Table of band gap, effective hole mass and effective electron mass for crystals that contain chlorine

We calculate the band gap, effective hole mass and effective electron mass of 10 crystals that contain chlorine with PBEsol, using VASP 6.6.1, and collect the results below.

```
crystal               band gap (eV)  hole mass (mₑ)  electron mass (mₑ)
Cs2SnPbBr3Cl3 (Pmmm)            0.8           0.100               0.148
Rb2Pb2IBr2Cl3 (Pmm2)            1.6           0.207               0.231
Cs2CdSnBr5Cl (Amm2)             0.5           0.218               0.282
Rb2CuBiCl6 (Fm-3m)              0.9           0.429               0.377
Li5BrCl4 (I4/mmm)               5.7           0.953               0.436
K2ICl (P4/mmm)                  4.2           1.048               0.379
CaLi6Cl8 (Fm-3m)                5.9           1.148               0.451
ZnCdCl4 (I-4)                   3.5           1.166               0.455
Li2CdCl4 (spinel)               3.6           1.354               0.395
Na2CuCl3 (P-3m1)                1.6           2.754               0.358
```

A larger effective electron mass usually goes with a larger band gap in this set. The trend fails for ZnCdCl4 against Li5BrCl4: ZnCdCl4 leads in effective electron mass (0.455 mₑ against 0.436 mₑ), but its band gap is smaller (3.5 eV against 5.7 eV). Averaged over the 4 crystals that contain bromine, the effective electron mass is 0.274 mₑ. The other crystals average 0.403 mₑ. As a rule, PBEsol underestimates band gaps relative to measurement.